The table below holds 10 crystals of space group P-3m1. Its columns give the mean nearest-neighbour distance and density. The values come from calculations with CHGNet 0.3.0+D3(BJ) in the chgnet package. Mean atomic mass needs no calculation of the crystal. The formula fixes it.

| crystal | mean nearest-neighbour distance (Å) | mean atomic mass (u) | density (g/cm³) |
|---|---|---|---|
| In2SeS | 2.61 | 85 | 5.10 |
| Sc2InN3 | 2.25 | 41 | 5.90 |
| Ga2CdSnO6 | 1.97 | 47 | 6.24 |
| Mg2H2O3 | 1.45 | 14 | 2.82 |
| TiSn2S6 | 2.53 | 53 | 4.20 |
| Sr2NiPtO6 | 2.06 | 53 | 6.78 |
| Rb2SnF6 | 2.21 | 45 | 4.24 |
| ZrHf2S6 | 2.54 | 71 | 5.33 |
| Ce2HfO6 | 2.24 | 62 | 8.21 |
| Ga2SeS | 2.40 | 63 | 4.66 |

The largest mean nearest-neighbour distance in the table is that of In2SeS. The smallest is that of Mg2H2O3. A larger mean nearest-neighbour distance usually means a higher mean atomic mass in this table. The link is a tendency, not an exact one. Sc2InN3 and Sr2NiPtO6 do not fit the tendency. Sc2InN3 has a larger mean nearest-neighbour distance (2.25 Å, against 2.06 Å for Sr2NiPtO6). Its mean atomic mass is lower all the same (41 u, against 53 u).